**Change in volume per atom, substitution energy, gap between filled and empty levels and distance to the site's neighbours of point defects in crystals that contain phosphorus**

Calculations with HSE06 in the unnamed code give the change in volume per atom, substitution energy, gap between filled and empty levels and distance to the site's neighbours of the 14 point defects in crystals that contain phosphorus listed in the table below.

```
crystal      crystal structure                      defect  change in volume (%)  substitution energy (eV)  gap between filled and empty levels (eV)  mean distance to neighbours (Å)
Na2Ge3P3                  C2/m  Ba-doped, cell of 32 atoms                   2.4                    −0.280                                     0.000                           3.4747
Ca3As2P                  P-62m  La-doped, cell of 36 atoms                   0.7                    −0.429                                     0.000                           3.0047
CdGeP2                   I-42d  Cl-doped, cell of 32 atoms                   1.9                     0.428                                     1.172                           2.7775
Zn2Si2As3P                  C2  Te-doped, cell of 32 atoms                   2.5                     1.770                                     0.000                           2.6329
Ga2In5As5P2                R3m   S-doped, cell of 42 atoms                   0.7                     0.248                                     0.000                           2.6071
Ga3InP4                   Amm2  Cd-doped, cell of 32 atoms                  −0.2                     1.432                                     0.000                           2.4998
CaP                      P-62m  As-doped, cell of 72 atoms                   0.2                     0.017                                     0.999                           2.4160
BaCuSi2P3               P2_1/m  Al-doped, cell of 28 atoms                   0.3                     0.282                                     0.000                           2.3933
CdSiP2                   I-42d  Ni-doped, cell of 40 atoms                  −2.2                     0.746                                     1.119                           2.2955
CuPN2                    I-42d  Se-doped, cell of 40 atoms                   4.9                     4.345                                     1.183                           2.2041
Na3InP2O8                 C2/m  Se-doped, cell of 42 atoms                   4.8                     4.042                                     4.505                           2.1788
BP                    wurtzite  Sb-doped, cell of 72 atoms                   1.3                     2.624                                     1.629                           2.1534
ZnSnP2                   I-42d   N-doped, cell of 32 atoms                  −3.2                     1.529                                     1.164                           2.1374
GaP                zinc blende   B-doped, cell of 54 atoms                  −1.9                     1.444                                     2.257                           2.0821
```

The gap between filled and empty levels tends to run against the distance to the site's neighbours. Crystals whose distance to the site's neighbours is larger mostly show a smaller gap between filled and empty levels, though not in every case. Exceptions exist, and Cl-doped CdGeP2 and Al-doped BaCuSi2P3 provide one. Although Cl-doped CdGeP2 has the larger distance to the site's neighbours of the two, 2.7775 Å against 2.3933 Å, its gap between filled and empty levels of 1.172 eV is larger than that of Al-doped BaCuSi2P3, 0.000 eV. Of all the crystals in the table, Ba-doped Na2Ge3P3 has the largest distance to the site's neighbours, 3.4747 Å, and B-doped GaP the smallest, 2.0821 Å. In distance to the site's neighbours, Se-doped CuPN2 and Se-doped Na3InP2O8 are almost alike, at 2.2041 Å and 2.1788 Å. In gap between filled and empty levels they are not: Se-doped CuPN2 has 1.183 eV, Se-doped Na3InP2O8 has 4.505 eV.

Each defect is taken as neutral, and its energy is given for exchange of atoms with the pure elements.